Crystals of space group F-43m: lattice parameter a and density

This table brings together 6 crystals of space group F-43m and their lattice parameter a and density. The numbers come from LDA+U calculations run in VASP 6.6.1. The mean atomic mass is fixed by the formula, so it is not a calculated result like the rest.

<table>
<tr><th>crystal</th><th>a (Å)</th><th>density (g/cm³)</th><th>mean atomic mass (u)</th></tr>
<tr><td>TaPbSbO6</td><td>7.84</td><td>8.3</td><td>67</td></tr>
<tr><td>TaZnSbO6</td><td>7.74</td><td>6.6</td><td>52</td></tr>
<tr><td>CaTaSbO6</td><td>7.78</td><td>6.2</td><td>49</td></tr>
<tr><td>TaCdSbO6</td><td>7.78</td><td>7.2</td><td>57</td></tr>
<tr><td>NaVAgF6</td><td>8.24</td><td>3.5</td><td>33</td></tr>
<tr><td>SrTaSbO6</td><td>7.83</td><td>6.7</td><td>54</td></tr>
</table>

Here the density and the mean atomic mass put the crystals in the very same order, from first to last. No crystal here goes above the density of TaPbSbO6, which is 8.3 g/cm³, or below that of NaVAgF6, which is 3.5 g/cm³.